The table below lists the ionisation energy, mean nearest-neighbour distance and surface energy of 6 films that contain potassium, all of which I calculated with PBEsol in SIESTA 5.4.2.

```
crystal        crystal structure    film  ionisation energy (eV)  mean nearest-neighbour distance (Å)  surface energy (J/m²)
KCl(110)               CsCl type  10.6 Å                     5.2                                 3.19                    0.3
KMgSb(10-10)              P6_3mc   4.2 Å                     2.9                                 2.87                    0.5
K2Na3Cl5(100)             I4/mmm   6.3 Å                     5.5                                 2.84                    0.3
KYS2(11-20)                 R-3m   4.1 Å                     5.1                                 2.71                    0.6
KF(001)                rock salt  10.8 Å                     5.8                                 2.62                    0.3
KIO3(010)                 P2_1/m   9.6 Å                     6.6                                 2.03                    0.2
```

Of all the crystals in the table, KYS2(11-20) has the highest surface energy (0.6 J/m²) and KIO3(010) the lowest (0.2 J/m²). The ionisation energy and the surface energy mostly move in opposite directions: when the ionisation energy is higher, the surface energy is usually lower. I noticed at least one case that does not fit. With 5.1 eV, the ionisation energy of KYS2(11-20) is higher than the 2.9 eV of KMgSb(10-10), but the surface energy of KYS2(11-20) is higher, at 0.6 J/m² against 0.5 J/m².